**Crystals of three elements: calculated maximum atomic spin moments**

The following values of maximum atomic spin moments for 8 crystals of three elements are calculated, not measured. The calculations used PBEsol as implemented in PySCF. The crystal structures were relaxed beforehand with PBE. The mean atomic mass column is derived from the formula, not from the calculations.

| crystal | structure | mean atomic mass (u) | max. spin moment of an atom (μB) |
|---|---|---|---|
| LuMn2Sb2 | P-3m1 | 106 | 4.22 |
| Fe2Rh2N | P4/mmm | 66 | 2.76 |
| NdNiO3 | cubic perovskite | 50 | 3.03 |
| GdPtBi | half-Heusler | 187 | 7.06 |
| ZnCr2O4 | spinel | 33 | 3.06 |
| EuSnN2 | P3m1 | 75 | 6.77 |
| GdGaGe | P-6m2 | 100 | 7.07 |
| GdHgPb | P6_3/mmc | 188 | 7.29 |

The mean atomic mass and the maximum atomic spin moment tend to go up and down together across the table. Compare ZnCr2O4 and Fe2Rh2N: the maximum atomic spin moment is larger for ZnCr2O4 (3.06 μB as opposed to 2.76 μB), yet the mean atomic mass of ZnCr2O4 is lower, at 33 u against 66 u.